### Calculated lattice thermal conductivity at 300 K and density for crystals that contain sulfur

The lattice thermal conductivity at 300 K and density of 6 crystals that contain sulfur were computed at the r2SCAN level with the unnamed plane-wave code. The table below collects the results.

| crystal | lattice thermal conductivity at 300 K (W/(m K)) | density (g/cm³) |
|---|---|---|
| CdZnS2 (Pmn2_1) | 10 | 4.50 |
| ZnBeS2 (Pmc2_1) | 23 | 3.41 |
| Mg5CdS6 (C2/m) | 5 | 3.26 |
| Cd2SeS (I-42d) | 9 | 5.15 |
| MgS (P4_2/mnm) | 20 | 1.98 |
| Cu2GeS3 (Imm2) | 7 | 4.47 |

Cd2SeS had the highest density in the table (5.15 g/cm³), and MgS had the lowest density (1.98 g/cm³). The lattice thermal conductivity at 300 K showed no clear dependence on density across the table. Averaged over the 3 crystals that contain cadmium, the density was 4.30 g/cm³. For the remaining crystals the mean was 3.29 g/cm³.